## Computed volume per atom and density of crystals of three elements

The values below were calculated, not measured. They cover volume per atom and density for 8 crystals of three elements and were obtained with MACE-MPA-0 in MACE 0.3.16. Mean atomic masses were taken from the formulas and were not a result of the calculations.

| crystal | volume per atom (Å³) | mean atomic mass (u) | density (g/cm³) |
|---|---|---|---|
| Au4TeSe5 (I4/m) | 22.08 | 131.0 | 9.85 |
| TaWSi (Ima2) | 15.02 | 131.0 | 14.48 |
| TaCo3Ru2 (P3m1) | 13.19 | 93.3 | 11.75 |
| RbYS2 (R-3m) | 27.89 | 59.6 | 3.55 |
| BaGeO3 (P6_3/mmc) | 14.51 | 51.6 | 5.90 |
| B4As3N (R3m) | 12.22 | 35.3 | 4.79 |
| Mg3CdO4 (P-43m) | 13.30 | 31.2 | 3.89 |
| TiAlN2 (R-3m) | 9.09 | 25.7 | 4.70 |

The largest volume per atom was found for RbYS2, at 27.89 Å³. The smallest volume per atom was that of TiAlN2, at 9.09 Å³. A tendency showed between volume per atom and mean atomic mass: the two mostly rose together. RbYS2 and TaWSi did not fit the tendency. RbYS2 had the larger volume per atom, 27.89 Å³ against 15.02 Å³, and still the lower mean atomic mass, 59.6 u against 131.0 u. The tendency also failed for BaGeO3 compared with TaCo3Ru2: the volume per atom was 14.51 Å³ for BaGeO3 and 13.19 Å³ for TaCo3Ru2, so BaGeO3 had the larger volume per atom, but the mean atomic mass of BaGeO3 (51.6 u) was lower than that of TaCo3Ru2 (93.3 u). TaCo3Ru2 and Mg3CdO4 had nearly the same volume per atom (13.19 Å³ and 13.30 Å³) but clearly different mean atomic mass: 93.3 u against 31.2 u.